### Results: lattice parameter a, density and Fermi velocity of crystals of the CsCl type

Listed below are 8 crystals of the CsCl type and their lattice parameter a, density and Fermi velocity, each computed in Quantum ESPRESSO 7.5 with rVV10.

```json
[
  {"crystal": "LaMg", "a (Å)": 3.960, "density (g/cm³)": 4.37, "mean Fermi velocity (×10⁵ m/s)": 3.52},
  {"crystal": "PbSe", "a (Å)": 3.808, "density (g/cm³)": 8.60, "mean Fermi velocity (×10⁵ m/s)": 4.40},
  {"crystal": "ZrAg", "a (Å)": 3.457, "density (g/cm³)": 8.00, "mean Fermi velocity (×10⁵ m/s)": 2.75},
  {"crystal": "ScRu", "a (Å)": 3.224, "density (g/cm³)": 7.24, "mean Fermi velocity (×10⁵ m/s)": 5.21},
  {"crystal": "ZnAu", "a (Å)": 3.210, "density (g/cm³)": 13.17, "mean Fermi velocity (×10⁵ m/s)": 14.47},
  {"crystal": "ZnAg", "a (Å)": 3.205, "density (g/cm³)": 8.74, "mean Fermi velocity (×10⁵ m/s)": 13.85},
  {"crystal": "AlPt", "a (Å)": 3.115, "density (g/cm³)": 12.20, "mean Fermi velocity (×10⁵ m/s)": 9.06},
  {"crystal": "ZnCu", "a (Å)": 2.978, "density (g/cm³)": 8.10, "mean Fermi velocity (×10⁵ m/s)": 12.83}
]
```

The lattice parameters a roughly run against the Fermi velocities, with the smaller lattice parameters a found mostly among the crystals of higher Fermi velocity. Compare ZnAu and AlPt: the Fermi velocity is higher for ZnAu (14.47 ×10⁵ m/s against 9.06 ×10⁵ m/s), whereas the lattice parameter a of ZnAu is larger (3.210 Å against 3.115 Å). This does not follow the tendency. In ZnCu 2.978 Å, ZnAg 3.205 Å, ZnAu 3.210 Å, where one element is exchanged for successive members of the same group, the lattice parameter a grows from each compound to the next. The lattice parameters a range from 2.978 Å for ZnCu to 3.960 Å for LaMg. The mean lattice parameter a is 3.131 Å among the 3 crystals that contain zinc and 3.513 Å among those that do not.